**Crystals of space group I-42m compared by band gap and formation energy**

The table lists the band gap and formation energy of 16 crystals of space group I-42m, which we calculate with PBE in the unnamed plane-wave code.

| crystal | band gap (eV) | formation energy (eV/atom) |
|---|---|---|
| HfNb3S8 | 0.000 | -0.78 |
| CdCu2GeSe4 | 0.000 | -0.34 |
| NiPb3P4 | 0.000 | 0.08 |
| In4Sb3As | 0.000 | 0.02 |
| Li4VMnCo2P4 | 0.000 | -0.68 |
| SrLi4Pb3N4 | 0.000 | 0.04 |
| Cu3SbSe4 | 0.000 | -0.18 |
| YTiAl2O6 | 0.000 | -2.91 |
| BaSrRu2O6 | 0.000 | -1.75 |
| Zr3HfSe8 | 0.567 | -1.08 |
| ZrHf2SnS8 | 0.948 | -1.10 |
| SrSn2PbO6 | 1.391 | -1.77 |
| BaCaSn2O6 | 1.444 | -2.15 |
| SrZr2PbO6 | 3.372 | -2.87 |
| Zr3SnO8 | 3.663 | -2.91 |
| Zr3HfO8 | 4.157 | -3.39 |

The highest formation energy belongs to NiPb3P4, with 0.08 eV/atom. At the other end, the formation energy of Zr3HfO8 is lowest, with -3.39 eV/atom. The formation energy and the band gap run in opposite directions, with a higher formation energy generally going with a smaller band gap. The tendency does not hold for ZrHf2SnS8 and YTiAl2O6. With a formation energy of -1.10 eV/atom, ZrHf2SnS8 exceeds YTiAl2O6 (-2.91 eV/atom) in this respect, but its band gap of 0.948 eV is larger than that of YTiAl2O6, which is 0.000 eV. Close agreement in formation energy, -2.91 eV/atom for YTiAl2O6 and -2.87 eV/atom for SrZr2PbO6, comes with a clear difference in band gap, 0.000 eV and 3.372 eV. For the 7 crystals that contain oxygen, we find a mean formation energy of -2.54 eV/atom. The remaining crystals average -0.45 eV/atom.